Calculated lattice parameter a, net spin moment per atom and density for crystals of space group Fm-3m that contain selenium

Listed are 6 crystals of space group Fm-3m that contain selenium with their lattice parameter a, net spin moment per atom and density, all calculated with PBEsol as implemented in Quantum ESPRESSO.

| crystal | a (Å) | net moment per atom (μB) | density (g/cm³) |
|---|---|---|---|
| Ba2NiMoSe6 | 9.8340 | 0.074 | 6.31 |
| Sr2FeWSe6 | 9.8503 | 0.393 | 6.18 |
| La2MnAlSe6 | 9.7125 | 0.395 | 6.04 |
| Sr2NiMoSe6 | 9.7440 | 0.111 | 5.77 |
| Sr2FeMoSe6 | 9.8179 | 0.468 | 5.62 |
| Sr2CrFeSe6 | 9.7066 | 0.617 | 5.50 |

Where the lattice parameter a is larger, the density is mostly higher too. The tendency does not hold for Sr2FeMoSe6 and La2MnAlSe6. With a larger lattice parameter a (9.8179 Å against 9.7125 Å), Sr2FeMoSe6 still has a lower density (5.62 g/cm³ against 6.04 g/cm³). The lattice parameter a ranges from 9.7066 Å for Sr2CrFeSe6 to 9.8503 Å for Sr2FeWSe6.